# Degree of spin polarisation near the Fermi level, maximum atomic spin moment and density of states near the Fermi level of crystals of three elements

This table holds calculated values of the degree of spin polarisation near the Fermi level, maximum atomic spin moment and density of states near the Fermi level for 9 crystals of three elements. The calculations were done in Quantum ESPRESSO 7.5 at the PBE level. We take the crystal structures as relaxed earlier with PBEsol. We should keep in mind that the mean atomic mass comes from the formula alone, not from the calculations.

| crystal | mean atomic mass (u) | degree of spin polarisation (%) | max. spin moment of an atom (μB) | DOS within 0.2 eV of the Fermi level (states/eV per atom) |
|---|---|---|---|---|
| MnPtSb (half-Heusler) | 124 | 81.2 | 3.80 | 0.26 |
| CrGeTe2 (Pnnm) | 95 | 93.9 | 3.66 | 0.27 |
| ZnCoTe2 (R3m) | 95 | 11.7 | 1.43 | 0.60 |
| TaMnC (I-4m2) | 83 | 35.1 | 2.05 | 0.55 |
| V2FeRu (P4/mmm) | 65 | 43.5 | 1.37 | 1.19 |
| Zr2VN (P6_3/mmc) | 62 | 28.5 | 1.18 | 0.97 |
| GaCo3N (Pm-3m) | 52 | 24.3 | 0.79 | 0.63 |
| NaMnP (P4/nmm) | 36 | 34.2 | 1.36 | 0.52 |
| Li2FeO2 (P-3m1) | 20 | 100.0 | 3.41 | 0.34 |

There is a general tendency for the degree of spin polarisation near the Fermi level to be higher in crystals whose maximum atomic spin moment is larger. Not every pair follows this. Although MnPtSb has a larger maximum atomic spin moment than Li2FeO2 (3.80 μB against 3.41 μB), its degree of spin polarisation near the Fermi level is lower (81.2 % against 100.0 %). The highest degree of spin polarisation near the Fermi level in the table belongs to Li2FeO2 (100.0 %). The lowest degree of spin polarisation near the Fermi level belongs to ZnCoTe2 (11.7 %).